For 16 crystals that contain sulfur, the degree of spin polarisation near the Fermi level, density of states near the Fermi level and maximum atomic spin moment were obtained from PBE calculations carried out in CP2K, and the results are compiled below. The geometries used here were obtained from an earlier relaxation with PBE+D3(BJ).

```
crystal,structure,degree of spin polarisation (%),DOS within 0.2 eV of the Fermi level (states/eV per atom),max. spin moment of an atom (μB)
VSn2Se3S3,P3m1,72.7,0.3,1.6
VSnSe2S2,P-3m1,76.8,0.3,1.5
VPtSe2S2,P-3m1,67.6,0.3,1.5
VWTe2S2,P-6m2,35.7,0.3,0.9
VPtS4,C2/m,72.3,0.4,1.5
ZrVSe2S2,P3m1,64.4,0.4,1.5
NbVSnS6,Cm,22.6,0.4,1.2
VSnSe2S2,P3m1,74.4,0.4,1.5
V2AsPS6,Cm,99.9,0.5,2.3
ReSnTe2S2,P-6m2,6.5,0.6,0.2
V2TeSeS2,P3m1,57.7,0.6,1.2
ReMoSe3S,P3m1,6.9,0.6,0.2
VMoTe2S2,P-6m2,38.3,0.6,0.6
NbVSe2S2,P-6m2,27.5,0.7,1.0
TiTeS,P-6m2,23.5,0.7,0.2
RuS2,CdI2 type,19.4,1.1,0.4
```

The upper end of the degree of spin polarisation near the Fermi level range is occupied by V2AsPS6 (99.9 %) and the lower end by ReSnTe2S2 (6.5 %). As a general tendency, crystals whose maximum atomic spin moment is larger also have a higher degree of spin polarisation near the Fermi level. One counterexample is found in NbVSnS6, whose maximum atomic spin moment is larger than that of VMoTe2S2 (1.2 μB against 0.6 μB) while its degree of spin polarisation near the Fermi level is lower (22.6 % against 38.3 %). VSn2Se3S3 and VSnSe2S2 (P-3m1) do not follow the tendency either. With 1.6 μB against 1.5 μB, the maximum atomic spin moment of VSn2Se3S3 is larger, but its degree of spin polarisation near the Fermi level is lower (72.7 % against 76.8 %).